# Elastic constant C33, shear modulus, elastic constant C44 and volume per atom of crystals of four elements, calculated

We calculated elastic constant C33, shear modulus, elastic constant C44 and volume per atom for 11 crystals of four elements. The runs used MACE-MPA-0 in MACE 0.3.16. Results are in the table.

```
crystal      structure  C33 (GPa)  shear modulus (GPa)  C44 (GPa)  volume per atom (Å³)
Li4InAg2Bi         R3m      75.82                13.78      11.87                 19.08
NdTiSO2         P4/mmm     218.51                46.09      22.73                 15.11
AlCd2CuSe4         I-4      57.85                17.10      25.81                 25.92
Ga5SbAs2P2         R3m     126.77                33.08      30.73                 23.64
InFeBi2O6           R3     125.52                37.44      35.00                 14.05
LiGaPb2O6        P-31m     211.85                54.45      44.90                 12.36
HfTa2SiC2        P-3m1     250.90                73.52      51.25                 13.60
Ti2InFe4As        R-3m     268.50                72.25      67.84                 13.08
Sr2FeNiO6       P4/mmm     194.88                70.20      78.46                 11.96
MnCo2Ni2Pt3       P4mm     237.28                87.02     113.99                 13.14
ZrHf2SnO8          R3m     290.68                96.85     170.63                 11.10
```

The volume per atom of AlCd2CuSe4 is the largest in the set (25.92 Å³). The volume per atom of ZrHf2SnO8 is the smallest (11.10 Å³). Sorting by volume per atom roughly reverses the order by elastic constant C44. A larger volume per atom mostly means a lower elastic constant C44. An exception: AlCd2CuSe4 has a larger volume per atom than Li4InAg2Bi (25.92 Å³, 19.08 Å³), but a higher elastic constant C44 (25.81 GPa, 11.87 GPa).

Some of these crystals exist only on paper. Calculations like these do not show which ones can be made.